Density and minimum optical phonon frequency of crystals of space group P-6m2

For 11 crystals of space group P-6m2, density and minimum optical phonon frequency were calculated with MACE-MPA-0, using MACE 0.3.16. The table gives the results.

```
crystal,density (g/cm³),min. optical phonon at Γ (cm⁻¹)
Ir4SiGe,16.9,-143.9
Co6WMo,11.4,119.7
TaNb3N4,9.9,104.3
LaNi4Au,9.9,54.3
Co2CuRu,9.7,91.7
Co4GeSn,9.3,-89.1
Co2Ni2SiGe,8.3,88.8
Al2Ni7Ge2,7.4,47.9
HfTi5N6,7.1,83.2
Y2MnNiO6,5.0,95.7
CaCdAsBr,4.1,26.4
```

Of all entries, Ir4SiGe shows the highest density (16.9 g/cm³) and CaCdAsBr the lowest (4.1 g/cm³). No clear link between minimum optical phonon frequency and density appears here. The table lists imaginary phonon frequencies as negative numbers. Any such value shows that the structure is not stable in this form.